## Films that contain sulfur: calculated minimum direct gap, electron affinity and ionisation energy

For 17 films that contain sulfur we collect here the minimum direct gap, electron affinity and ionisation energy, obtained from calculations with PBEsol in SIESTA 5.4.2. All structures were first relaxed with PBE and then used as they were.

| crystal | crystal structure | film | minimum direct gap (eV) | electron affinity (eV) | ionisation energy (eV) |
|---|---|---|---|---|---|
| CdSnS3(11-20) | R-3 | 9.9 Å | 1.223 | 5.151 | 6.3 |
| BaSrS2(001) | – | 12 Å, Ba at the surface | 2.184 | 1.169 | 3.4 |
| Sn2PbS3(10-10) | P-3m1 | 7.2 Å | 0.577 | 4.380 | 4.9 |
| CsGaS2(001) | C2/c | 5.5 Å | 3.076 | 1.650 | 4.7 |
| Ag2GeS3(010) | Cmc2_1 | 7.0 Å | 1.316 | 4.398 | 5.7 |
| Ga2S3(010) | Cc | 6.6 Å | 2.007 | 3.982 | 6.0 |
| KLi2PS4(100) | I-42m | 9.8 Å | 2.562 | 3.068 | 5.6 |
| CdS(11-20) | wurtzite | 6.3 Å | 2.163 | 3.974 | 6.1 |
| RbLuSO(11-20) | R3m | 7.4 Å | 2.497 | 1.489 | 4.0 |
| MgBe2Pb2S5(100) | C2/m | 6.4 Å | 1.334 | 4.730 | 5.4 |
| SrPbS2(001) | – | 12 Å, Pb at the surface | 1.409 | 3.322 | 4.7 |
| Zn2Cd3Se3S2(010) | Cm | 4.2 Å | 2.423 | 3.602 | 6.0 |
| SnPb4Se3S2(11-20) | R-3m | 4.3 Å | 1.455 | 3.149 | 4.6 |
| Zn4CdTeS4(010) | R3m | 6.0 Å | 2.066 | 3.618 | 5.7 |
| Pb3Se2S(11-20) | P-3m1 | 4.3 Å | 1.821 | 3.106 | 4.8 |
| LaAgSO(100) | P4/nmm | 4.1 Å | 1.589 | 3.115 | 4.7 |
| Ge4Se5S3(100) | C2 | 5.1 Å | 1.460 | 4.371 | 5.6 |

The ionisation energy spans a range from 3.4 eV for BaSrS2(001) to 6.3 eV for CdSnS3(11-20). There is a general tendency for the ionisation energy to be higher where the electron affinity is larger. One exception is MgBe2Pb2S5(100): its electron affinity of 4.730 eV is larger than that of Zn2Cd3Se3S2(010) (3.602 eV), but its ionisation energy, 5.4 eV, is lower than the 6.0 eV of Zn2Cd3Se3S2(010).